**Computed volume per atom, density and band gap for a set of crystals that contain selenium**

The table below lists the volume per atom, density and band gap of 19 crystals that contain selenium, calculated with PBEsol in the unnamed code. The mean atomic mass column is taken from the formula rather than from the calculations.

<table>
<tr><th>crystal</th><th>structure</th><th>volume per atom (Å³)</th><th>mean atomic mass (u)</th><th>density (g/cm³)</th><th>band gap (eV)</th></tr>
<tr><td>Mg5CdSe6</td><td>Cm</td><td>26.46</td><td>59.0</td><td>3.70</td><td>2.1</td></tr>
<tr><td>Al2CuPSe2</td><td>I-4m2</td><td>20.99</td><td>51.1</td><td>4.04</td><td>0.9</td></tr>
<tr><td>Zn5Se2S3</td><td>R3m</td><td>20.43</td><td>58.1</td><td>4.72</td><td>1.5</td></tr>
<tr><td>Mg3Cu3SeS5</td><td>P3m1</td><td>20.13</td><td>41.9</td><td>3.46</td><td>0.0</td></tr>
<tr><td>GeSe2</td><td>Pa-3</td><td>24.19</td><td>76.9</td><td>5.28</td><td>0.0</td></tr>
<tr><td>CuBSe2</td><td>I-42d</td><td>16.54</td><td>58.1</td><td>5.83</td><td>1.4</td></tr>
<tr><td>In4Cu4TeSe3S4</td><td>P1</td><td>22.92</td><td>75.4</td><td>5.46</td><td>0.0</td></tr>
<tr><td>Cd4SeS3</td><td>R-3m</td><td>20.29</td><td>78.1</td><td>6.39</td><td>0.0</td></tr>
<tr><td>ZrVSe4</td><td>Pc</td><td>21.21</td><td>76.3</td><td>5.98</td><td>0.0</td></tr>
<tr><td>NaLiGa2Se4</td><td>C222_1</td><td>25.47</td><td>60.7</td><td>3.96</td><td>1.9</td></tr>
<tr><td>Mg6TeSeO12</td><td>R-3</td><td>10.73</td><td>27.2</td><td>4.21</td><td>2.7</td></tr>
<tr><td>Hg3SeS2</td><td>P-3m1</td><td>21.08</td><td>124.1</td><td>9.78</td><td>0.0</td></tr>
<tr><td>ZnSe</td><td>P6_222</td><td>20.14</td><td>72.2</td><td>5.95</td><td>0.6</td></tr>
<tr><td>Zn4Te3Se</td><td>P-43m</td><td>26.47</td><td>90.4</td><td>5.67</td><td>1.0</td></tr>
<tr><td>Pb2SeS</td><td>P4/nmm</td><td>27.09</td><td>131.4</td><td>8.05</td><td>0.2</td></tr>
<tr><td>CdCu2SiSeS3</td><td>Cm</td><td>19.41</td><td>55.3</td><td>4.74</td><td>0.9</td></tr>
<tr><td>Cd8Se3S5</td><td>P3m1</td><td>25.94</td><td>81.0</td><td>5.19</td><td>0.6</td></tr>
<tr><td>NiCuSeS</td><td>P3m1</td><td>16.60</td><td>58.3</td><td>5.83</td><td>0.0</td></tr>
<tr><td>Cd6TeSeS4</td><td>P3m1</td><td>26.70</td><td>84.1</td><td>5.23</td><td>0.0</td></tr>
</table>

Sorting the table by mean atomic mass shows the volume per atom generally increasing as well, with some exceptions. Compare Cd4SeS3 with Mg5CdSe6: the former has the higher mean atomic mass, at 78.1 u against 59.0 u, but its volume per atom of 20.29 Å³ is smaller than the 26.46 Å³ of Mg5CdSe6. The largest volume per atom in the table belongs to Pb2SeS, at 27.09 Å³, and the smallest to Mg6TeSeO12, at 10.73 Å³. For Mg5CdSe6, the mean atomic mass is 59.0 u and the volume per atom 26.46 Å³. For NiCuSeS, the figures are 58.3 u and 16.60 Å³, so a similar mean atomic mass comes with a clearly different volume per atom. These results say nothing about whether every crystal listed can actually be made. Some are known only as calculated structures.